For 10 crystals with the rock-salt structure, product of resistivity and mean free path, maximum zone-centre phonon frequency without LO shift and lattice parameter a were calculated with GPAW at the PBE level, and the results are collected below.

| crystal | resistivity × mean free path (×10⁻¹⁶ Ω m²) | max. phonon at Γ, no LO shift (cm⁻¹) | a (Å) |
|---|---|---|---|
| TaC | 7.1 | 544.92 | 4.48 |
| VC | 6.4 | 540.75 | 4.17 |
| ZrC | 31.5 | 421.09 | 4.70 |
| YS | 10.1 | 281.99 | 5.52 |
| LaS | 11.3 | 252.86 | 5.88 |
| YP | 66.9 | 239.47 | 5.67 |
| YSb | 57.3 | 159.31 | 6.19 |
| LaTe | 14.1 | 146.48 | 6.48 |
| InSe | 10.9 | 85.01 | 5.91 |
| InTe | 12.1 | 77.47 | 6.26 |

Among these crystals, TaC has the highest maximum zone-centre phonon frequency without LO shift (544.92 cm⁻¹) and InTe the lowest (77.47 cm⁻¹). In general, the lattice parameter a is smaller where the maximum zone-centre phonon frequency without LO shift is higher, with some exceptions.

Against this trend, TaC has a higher maximum zone-centre phonon frequency without LO shift than VC (544.92 cm⁻¹ and 540.75 cm⁻¹), but its lattice parameter a of 4.48 Å is larger than the 4.17 Å of VC. Averaged over the 3 crystals that contain carbon, the maximum zone-centre phonon frequency without LO shift is 502.25 cm⁻¹, compared with 177.51 cm⁻¹ for all others.